Calculation of volume per atom, formation energy and density for crystals that contain zinc

The volume per atom, formation energy and density of 10 crystals that contain zinc were obtained from SevenNet-l3i5 calculations performed with SevenNet and are collected in the table. The mean atomic mass was determined from the formula of each crystal, not from the calculations.

| crystal | mean atomic mass (u) | volume per atom (Å³) | formation energy (eV/atom) | density (g/cm³) |
|---|---|---|---|---|
| Mg5ZnO6 (P31m) | 24 | 12.27 | -2.43 | 3.189 |
| Mg5ZnO6 (R3) | 24 | 12.27 | -2.43 | 3.191 |
| MgZn2CdS4 (Amm2) | 49 | 23.49 | -0.87 | 3.497 |
| Zn2SeS (P6_3mc) | 60 | 21.95 | -0.75 | 4.574 |
| Zn3SiO5 (R3m) | 34 | 11.80 | -1.71 | 4.757 |
| Li2Zn2GaSb (Pm) | 56 | 18.62 | -0.28 | 4.997 |
| Mg4Zn2CdO7 (C2/m) | 32 | 10.46 | -2.02 | 5.128 |
| Zn3AlGaO6 (Pm) | 35 | 11.23 | -1.84 | 5.226 |
| Zn5SnTe6 (P3m1) | 101 | 31.56 | -0.42 | 5.311 |
| Hf3Zn (Pmm2) | 150 | 20.53 | -0.03 | 12.152 |

Crystals with a larger volume per atom tend to have a higher mean atomic mass as well. Not every pair fits. For Mg5ZnO6 (P31m) the volume per atom is 12.27 Å³ and the mean atomic mass is 24 u. For Zn3AlGaO6 they are 11.23 Å³ and 35 u. The mean atomic mass of Mg5ZnO6 (P31m) is lower, although its volume per atom is larger.

A further exception is observed for MgZn2CdS4 and Hf3Zn: the volume per atom of MgZn2CdS4 is larger (23.49 Å³ against 20.53 Å³), but its mean atomic mass is lower than that of Hf3Zn (49 u against 150 u). Of all entries, Zn5SnTe6 has the largest volume per atom and Mg4Zn2CdO7 the smallest, with 31.56 Å³ and 10.46 Å³ respectively. The mean volume per atom is 11.61 Å³ for the 5 crystals that contain oxygen and 23.23 Å³ for those that do not.